For 16 crystals of space group P4/mmm that contain oxygen, the minimum direct gap and volume per atom were calculated with AM05 using VASP. The results are given in the table.

| crystal | minimum direct gap (eV) | volume per atom (Å³) |
|---|---|---|
| GaPb2SbO6 | 0.758 | 12.559 |
| Sr2TiPbO6 | 0.937 | 13.713 |
| Sr2HfTiO6 | 2.057 | 12.893 |
| LaScAl2O6 | 2.189 | 10.092 |
| Sr2ZrSnO6 | 2.958 | 13.846 |
| BaSrHf2O6 | 3.671 | 14.085 |
| HfGeSO2 | 1.045 | 16.412 |
| HfPbSO2 | 1.427 | 17.064 |
| Sr2TiSnO6 | 2.266 | 12.724 |
| Ca2ZrSnO6 | 3.114 | 13.462 |
| NbInPb2O6 | 1.702 | 13.774 |
| LuYAl2O6 | 3.571 | 9.866 |
| Ba2ZrTiO6 | 2.338 | 13.614 |
| Sr2ZrHfO6 | 3.704 | 13.978 |
| BaZrAl2O6 | 2.136 | 10.407 |
| Ba2ZrSnO6 | 2.610 | 14.389 |

Of the crystals in the table, Sr2ZrHfO6 has the largest minimum direct gap (3.704 eV) and GaPb2SbO6 the smallest minimum direct gap (0.758 eV). In this set of crystals, the minimum direct gap does not follow the volume per atom in any clear way. In the series Ca2ZrSnO6 3.114 eV, Sr2ZrSnO6 2.958 eV, Ba2ZrSnO6 2.610 eV, one element is replaced by the next member down its group, and the minimum direct gap decreases at each step.